The table lists the maximum atomic orbital moment and maximum atomic spin moment of 7 crystals that contain sulfur, calculated with rVV10+SOC in VASP. Before these calculations, the structures had been relaxed with rVV10. Mean atomic mass: taken from the formula, not from the calculations.

```
crystal,structure,max. orbital moment of an atom (μB),max. spin moment of an atom (μB),mean atomic mass (u)
MnGa2S4,P-3m1,0.00,4.227,46.1
CrGa2S4,P-3m1,0.02,3.186,45.7
HfVSe2S2,P-3m1,0.02,1.250,75.2
HfVSe2S2,P3m1,0.02,1.227,75.2
HfVS4,P-3m1,0.01,1.132,59.6
VPt2S6,C2/m,0.04,1.098,70.4
Ga2CoS4,P-3m1,0.04,0.915,46.7
```

Crystals with a larger maximum atomic orbital moment mostly have a smaller maximum atomic spin moment. Counterexample: CrGa2S4 and HfVS4. Maximum atomic orbital moment: 0.02 μB and 0.01 μB. Maximum atomic spin moment: 3.186 μB and 1.132 μB. So CrGa2S4 has the larger maximum atomic orbital moment and yet the larger maximum atomic spin moment. Of the crystals, 4 contain vanadium. Their mean maximum atomic spin moment is 1.177 μB, against 2.776 μB for the others.